Table of band gaps for crystals that contain aluminium

In this round I calculated band gaps for 6 crystals that contain aluminium using VASP 6.6.1 with r2SCAN, and I list the values here. The column of mean atomic mass is derived from the formula of each crystal rather than calculated.

```
crystal	structure	band gap (eV)	mean atomic mass (u)
AlFe6SnC2	P4/mmm	0.00	50.5
TiAlNi4	F-43m	0.00	51.6
Sc2AlGaN4	Pmmm	0.98	30.3
AlFe3	Fm-3m	0.00	48.6
LaLuAl2O6	I-42m	4.35	46.4
AlIn2P3	I-4m2	1.79	58.3
```

I looked for a trend between band gap and mean atomic mass but found none that is clear in these data.